Crystals that contain yttrium: density, minimum optical phonon frequency and transverse speed of sound

Calculated density, minimum optical phonon frequency and transverse speed of sound (method r2SCAN, code VASP) are tabulated for 14 crystals that contain yttrium.

| crystal | structure | density (g/cm³) | min. optical phonon at Γ (cm⁻¹) | transverse speed of sound (km/s) |
|---|---|---|---|---|
| YPtSb | half-Heusler | 9.4 | 125.1 | 2.37 |
| YZrHf2 | Pmm2 | 9.1 | 74.0 | 2.37 |
| YPdBi | half-Heusler | 9.0 | 126.4 | 2.15 |
| YNiBi | half-Heusler | 8.8 | 148.0 | 2.48 |
| YIn3 | Cu3Au type | 7.3 | 90.6 | 1.96 |
| YCdPd | half-Heusler | 7.0 | 114.7 | 1.65 |
| Y2ScInN4 | P2/m | 6.1 | 106.7 | 4.29 |
| YGa2 | P6/mmm | 6.1 | 52.8 | 3.24 |
| Ba2YNbO6 | Fm-3m | 6.1 | -79.6 | 3.75 |
| Y2GaN3 | I4/mmm | 6.0 | -250.2 | 4.27 |
| Y2ScAlN4 | P2/m | 5.2 | -60.6 | 4.73 |
| YScAlN3 | P3m1 | 4.9 | 147.2 | 4.99 |
| YSc4N5 | I4/m | 4.6 | 202.1 | 5.76 |
| YAl3 | Cu3Au type | 3.7 | 178.8 | 4.32 |

Where the density is higher, the transverse speed of sound is usually lower. YPtSb has a higher density than YCdPd, 9.4 g/cm³ against 7.0 g/cm³, but a higher transverse speed of sound, 2.37 km/s against 1.65 km/s. This runs against the trend. YZrHf2 and YIn3 also depart from the trend. The density of YZrHf2 is higher, 9.1 g/cm³ compared with 7.3 g/cm³, but its transverse speed of sound of 2.37 km/s is higher than the 1.96 km/s of YIn3. Averaged over the 5 crystals that contain nitrogen, the transverse speed of sound is 4.81 km/s, against 2.70 km/s for the rest. Phonon frequencies listed as negative are imaginary. Where they occur, the structure is not stable as given.